Calculated defect formation energy and maximum gap near the Fermi level of zinc vacancies in crystals that contain sulfur

The table below lists the defect formation energy and maximum gap near the Fermi level of 6 zinc vacancies in crystals that contain sulfur, all calculated with PBEsol in the unnamed code.

\begin{tabular}{lrrrr}
\hline
crystal & crystal structure & defect & defect formation energy (eV) & max. gap near the Fermi level (eV) \\
\hline
ZnHgSeS & P3m1 & Zn vacancy (next to 3 S and 1 Se), cell of 31 atoms & 2.93 & 0.28 \\
Zn5Te2S3 & C2 & Zn vacancy (site 3 of 3), cell of 39 atoms & 2.50 & 0.74 \\
Zn3Cd2Te2S3 & R3m & Zn vacancy (site 2 of 3), cell of 29 atoms & 3.04 & 0.89 \\
Zn2Cd3TeS4 & I-4m2 & Zn vacancy, cell of 29 atoms & 3.34 & 1.08 \\
Zn3HgS4 & P-4m2 & Zn vacancy (site 1 of 2), +1.2\% biaxial strain in the (001) plane, cell of 31 atoms & 3.80 & 1.14 \\
Zn2SeS & R3m & Zn vacancy (next to 1 S and 3 Se), cell of 27 atoms & 3.30 & 1.51 \\
\hline
\end{tabular}

The defect formation energy ranges from 2.50 eV for the Zn vacancy in Zn5Te2S3 up to 3.80 eV for the Zn vacancy in Zn3HgS4. Crystals with a larger maximum gap near the Fermi level mostly have a higher defect formation energy as well. The Zn vacancy in Zn5Te2S3 and the Zn vacancy in ZnHgSeS go against the tendency. Although the maximum gap near the Fermi level of the Zn vacancy in Zn5Te2S3 is larger (0.74 eV versus 0.28 eV), its defect formation energy is lower than that of the Zn vacancy in ZnHgSeS (2.50 eV versus 2.93 eV). Averaged over the 3 crystals that contain tellurium, the defect formation energy is 2.96 eV, compared with 3.34 eV for the remaining crystals. All defects here are neutral. Their energies are given for atoms exchanged with the pure elements.